### Values of electron affinity, band gap and ionisation energy for films with (100) faces that contain oxygen

The electron affinity, band gap and ionisation energy shown here for 13 films with (100) faces that contain oxygen come from r2SCAN calculations run in VASP 6.6.1. For the structures, we relied on a prior relaxation with PBEsol.

```
crystal,crystal structure,film,electron affinity (eV),band gap (eV),ionisation energy (eV)
Y2Si3N4O3(100),P-42_1m,7.6 Å,2.78,1.761,4.5
Ta2FeO6(100),P4_2/mnm,4.8 Å,4.81,0.414,5.2
Mg10Zn3Sn2O15(100),–,"13 Å, Sn at the surface",4.31,1.093,5.4
Ca2SnO4(100),Pbam,8.6 Å,3.74,2.118,5.9
Zr2SO3(100),–,"10 Å, S at the surface",5.19,1.687,6.9
AgIO4(100),I-42m,5.2 Å,5.85,1.257,7.1
Zn2GeSn2O8(100),C2/m,15.6 Å,5.32,2.242,7.6
ZrO2(100),–,"10 Å, O at the surface",3.63,4.006,7.6
AlNO4(100),P2_1,11.6 Å,5.36,2.360,7.7
HfSiO4(100),P4/nbm,5.0 Å,2.68,5.113,7.8
TiO2(100),rutile,11.5 Å,5.55,2.473,8.0
SnO2(100),P4_2/mnm,9.5 Å,6.41,2.053,8.5
SiGeO4(100),P-42_1m,8.6 Å,5.21,3.675,8.9
```

SiGeO4(100) comes out on top for ionisation energy with 8.9 eV, while Y2Si3N4O3(100) sits at the bottom with 4.5 eV. The ionisation energy and the band gap mostly move together, so a higher ionisation energy usually means a larger band gap. Compare SnO2(100) with ZrO2(100). Although the ionisation energy of SnO2(100) is higher (8.5 eV against 7.6 eV), its band gap is smaller, at 2.053 eV against 4.006 eV.